**Calculated volume per atom and density of crystals that contain nickel**

We calculated the volume per atom and density for 10 crystals that contain nickel using SevenNet-0 in SevenNet, and the results are gathered in the table. No calculation is behind the mean atomic mass. It is fixed by the composition given in the formula.

| crystal | structure | volume per atom (Å³) | density (g/cm³) | mean atomic mass (u) |
|---|---|---|---|---|
| Ni2B | I4/mcm | 8.8 | 8.083 | 43 |
| Co2NiRuSi4 | R-3m | 11.6 | 7.007 | 49 |
| TiFeCoNi | P4mm | 12.3 | 7.488 | 55 |
| MnFe3CoNiPt2 | Amm2 | 12.5 | 12.091 | 91 |
| Mn3Al6NiCu2 | P2/m | 12.9 | 5.488 | 43 |
| Ni2PdPt | Pmm2 | 13.2 | 13.129 | 105 |
| MnNi2Sn | Heusler | 13.8 | 8.725 | 73 |
| CoNiRu2Si8 | R-3m | 14.2 | 5.314 | 45 |
| NiIrRuSi6 | I4mm | 14.5 | 6.628 | 58 |
| Al8NiCuIr2 | C222 | 15.4 | 6.503 | 60 |

The density spans a range from 5.314 g/cm³ for CoNiRu2Si8 up to 13.129 g/cm³ for Ni2PdPt, which mark the lowest and highest values in the set. Looking down the table, you will see that a higher density mostly comes with a higher mean atomic mass, although not in every case.

Al8NiCuIr2 runs against this trend. Its mean atomic mass is higher than that of Ni2B (60 u against 43 u), yet its density is lower (6.503 g/cm³ against 8.083 g/cm³). The volume per atom of Al8NiCuIr2 is 15.4 Å³, that of Ni2B only 8.8 Å³. This is why Al8NiCuIr2 ends up less dense although its atoms are heavier, since density is mass per atom over volume per atom.